The table below collects the mean nearest-neighbour distance, density, maximum atomic spin moment and formation energy of 8 crystals that contain caesium, all of which were calculated at the PBE level with VASP 6.6.1.

```
crystal    structure  mean nearest-neighbour distance (Å)  density (g/cm³)  max. spin moment of an atom (μB)  formation energy (eV/atom)
Cs2Mo           Pnma                                 4.12            3.019                               3.9                        1.57
CsCuCl3     P6_3/mmc                                 2.70            3.567                               0.5                       -1.13
Cs2ZnMoF6      Fm-3m                                 2.38            3.791                               1.7                       -2.30
Cs3CoF6        Fm-3m                                 2.33            4.328                               3.1                       -2.41
CsMnI3      P6_3/mmc                                 3.16            4.464                               4.3                       -1.04
Cs2MnCuI6      P-3m1                                 3.10            4.726                               4.1                       -0.91
CsMo2O6        Fd-3m                                 2.09            4.963                               0.4                       -2.04
Cs2TlMoF6      Fm-3m                                 2.40            5.187                               2.5                       -2.44
```

CsMo2O6 has the smallest maximum atomic spin moment in the table, 0.4 μB, whereas that of CsMnI3, 4.3 μB, is the largest. In most of these crystals a larger maximum atomic spin moment is matched by a larger mean nearest-neighbour distance, although this holds as a tendency rather than a rule. A counterexample is provided by Cs3CoF6, whose maximum atomic spin moment is larger than that of CsCuCl3 (3.1 μB against 0.5 μB) while its mean nearest-neighbour distance is smaller (2.33 Å against 2.70 Å).